# Computed work function and density of states near the Fermi level for a set of films with (001) faces

The table below summarises the work function and density of states near the Fermi level of 11 films with (001) faces. All values were obtained from PBE calculations performed in VASP 6.6.1. Structural relaxation was carried out beforehand at the PBEsol level.

```json
[
  {"crystal": "Zr3CN2(001)", "crystal structure": "I4/mmm", "film": "6.9 Å", "work function (eV)": 2.303, "DOS within 0.2 eV of the Fermi level (states/eV per atom)": 0.3},
  {"crystal": "Zr3Hf4NbSi8(001)", "crystal structure": "–", "film": "12 Å, Nb at the surface", "work function (eV)": 3.516, "DOS within 0.2 eV of the Fermi level (states/eV per atom)": 0.5},
  {"crystal": "TiB(001)", "crystal structure": "Pnma", "film": "4.5 Å", "work function (eV)": 3.848, "DOS within 0.2 eV of the Fermi level (states/eV per atom)": 1.0},
  {"crystal": "TiSe(001)", "crystal structure": "Pnma", "film": "12.3 Å", "work function (eV)": 3.960, "DOS within 0.2 eV of the Fermi level (states/eV per atom)": 1.1},
  {"crystal": "Ti2Zn(001)", "crystal structure": "I4/mmm", "film": "5.4 Å", "work function (eV)": 4.038, "DOS within 0.2 eV of the Fermi level (states/eV per atom)": 2.6},
  {"crystal": "HfSi2(001)", "crystal structure": "Cmcm", "film": "9.1 Å", "work function (eV)": 4.325, "DOS within 0.2 eV of the Fermi level (states/eV per atom)": 0.3},
  {"crystal": "Al2CoNi(001)", "crystal structure": "P2_1", "film": "13.7 Å", "work function (eV)": 4.461, "DOS within 0.2 eV of the Fermi level (states/eV per atom)": 0.7},
  {"crystal": "Pt2Ge3(001)", "crystal structure": "Pnma", "film": "9.3 Å", "work function (eV)": 4.606, "DOS within 0.2 eV of the Fermi level (states/eV per atom)": 0.3},
  {"crystal": "CoCu(001)", "crystal structure": "P2/m", "film": "6.1 Å", "work function (eV)": 4.871, "DOS within 0.2 eV of the Fermi level (states/eV per atom)": 1.0},
  {"crystal": "IrS2(001)", "crystal structure": "Pa-3", "film": "11.3 Å", "work function (eV)": 5.030, "DOS within 0.2 eV of the Fermi level (states/eV per atom)": 0.4},
  {"crystal": "NiB(001)", "crystal structure": "Cmcm", "film": "8.9 Å", "work function (eV)": 5.214, "DOS within 0.2 eV of the Fermi level (states/eV per atom)": 0.3}
]
```

Within this set, the work function shows no evident dependence on the density of states near the Fermi level. Averaged over the 3 crystals that contain titanium, the density of states near the Fermi level is 1.6 states/eV per atom. For the other crystals the mean is 0.5 states/eV per atom.